# Results for crystals that contain sulfur: density and mean nearest-neighbour distance

This table covers 10 crystals that contain sulfur. Their density and mean nearest-neighbour distance come from PET-OMAD-S calculations run in UPET.

```json
[
  {"crystal": "KHS", "structure": "Pmc2_1", "density (g/cm³)": 1.31, "mean nearest-neighbour distance (Å)": 1.9523},
  {"crystal": "LaNbS4", "structure": "I4_1/a", "density (g/cm³)": 4.12, "mean nearest-neighbour distance (Å)": 2.3898},
  {"crystal": "ZrS2", "structure": "Pa-3", "density (g/cm³)": 4.18, "mean nearest-neighbour distance (Å)": 2.5654},
  {"crystal": "Cd8SeS7", "structure": "P3m1", "density (g/cm³)": 4.96, "mean nearest-neighbour distance (Å)": 2.5297},
  {"crystal": "Zn2Cd4Se3S3", "structure": "Pm", "density (g/cm³)": 5.17, "mean nearest-neighbour distance (Å)": 2.4632},
  {"crystal": "KHgS", "structure": "C2/m", "density (g/cm³)": 5.49, "mean nearest-neighbour distance (Å)": 2.8128},
  {"crystal": "Ga2TeS", "structure": "P4/mmm", "density (g/cm³)": 5.84, "mean nearest-neighbour distance (Å)": 2.7515},
  {"crystal": "CoS", "structure": "NiAs type", "density (g/cm³)": 6.37, "mean nearest-neighbour distance (Å)": 2.2837},
  {"crystal": "Pb4TeSeS2", "structure": "Pm", "density (g/cm³)": 7.85, "mean nearest-neighbour distance (Å)": 2.8785},
  {"crystal": "Pb6Te3Se2S", "structure": "C2/m", "density (g/cm³)": 8.27, "mean nearest-neighbour distance (Å)": 3.0527}
]
```

In most pairs, the crystal with the higher density also has the larger mean nearest-neighbour distance. Compare CoS with ZrS2: the density is 6.37 g/cm³ against 4.18 g/cm³, while the mean nearest-neighbour distance is 2.2837 Å against 2.5654 Å, so CoS has the smaller mean nearest-neighbour distance despite the higher density. Of all entries, Pb6Te3Se2S reaches the largest mean nearest-neighbour distance (3.0527 Å) and KHS the smallest (1.9523 Å).